Calculated minimum direct gap, ionisation energy and mean nearest-neighbour distance of films that contain tin

This section collects minimum direct gap, ionisation energy and mean nearest-neighbour distance for 15 films that contain tin. The values are results of r2SCAN calculations carried out with VASP 6.6.1.

| crystal | crystal structure | film | minimum direct gap (eV) | ionisation energy (eV) | mean nearest-neighbour distance (Å) |
|---|---|---|---|---|---|
| Sn3N4(0001) | P6_3/m | 8.6 Å | 0.32 | 5.9 | 2.0094 |
| GeSnTeSe(11-20) | R3m | 6.3 Å | 1.09 | 4.9 | 2.6417 |
| ZnSi2SnO6(001) | C2/c | 7.7 Å | 3.26 | 6.5 | 1.6916 |
| Ge2SnN4(010) | P2_1/m | 4.8 Å | 0.33 | 6.1 | 1.8286 |
| SnO2(001) | Fd-3m | 6.7 Å | 1.64 | 6.5 | 2.0642 |
| MgSnPbSe3(11-20) | P3m1 | 4.1 Å | 2.39 | 5.3 | 2.6807 |
| Sn4PbTe4Se(100) | I4/mmm | 8.8 Å | 0.69 | 4.6 | 2.9479 |
| SnSiO4(100) | Pmn2_1 | 5.9 Å | 1.99 | 7.8 | 1.7599 |
| SnPb2Te2Se(11-20) | P-3m1 | 8.9 Å | 1.08 | 4.7 | 2.9170 |
| SnSe(110) | rock salt | 8.4 Å | 1.07 | 4.7 | 2.7657 |
| Cu2SnS3(010) | Cc | 17.5 Å | 0.24 | 5.0 | 2.2974 |
| Mg3SnPb2Se6(010) | C2/m | 12.4 Å | 1.16 | 4.4 | 2.6768 |
| SnS2(110) | I-42d | 10.1 Å | 1.98 | 6.8 | 2.3521 |
| MgSnAs2(110) | I-42d | 10.8 Å | 1.22 | 5.4 | 2.5847 |
| Ge3Sn2Te4Se(11-20) | R3m | 8.5 Å | 1.00 | 4.8 | 2.7581 |

There is a general tendency for the mean nearest-neighbour distance to be smaller in crystals whose ionisation energy is higher. Not every pair follows the rule. For SnS2(110) the ionisation energy is 6.8 eV and for Sn3N4(0001) it is 5.9 eV, yet the mean nearest-neighbour distance of SnS2(110) (2.3521 Å) is larger than that of Sn3N4(0001) (2.0094 Å).

The same kind of deviation is seen between SnPb2Te2Se(11-20) and Mg3SnPb2Se6(010). The ionisation energy of SnPb2Te2Se(11-20) is higher than that of Mg3SnPb2Se6(010) (4.7 eV and 4.4 eV), and yet the mean nearest-neighbour distance of SnPb2Te2Se(11-20) is larger, at 2.9170 Å against 2.6768 Å. The highest ionisation energy in the table belongs to SnSiO4(100), at 7.8 eV, and the lowest to Mg3SnPb2Se6(010), at 4.4 eV.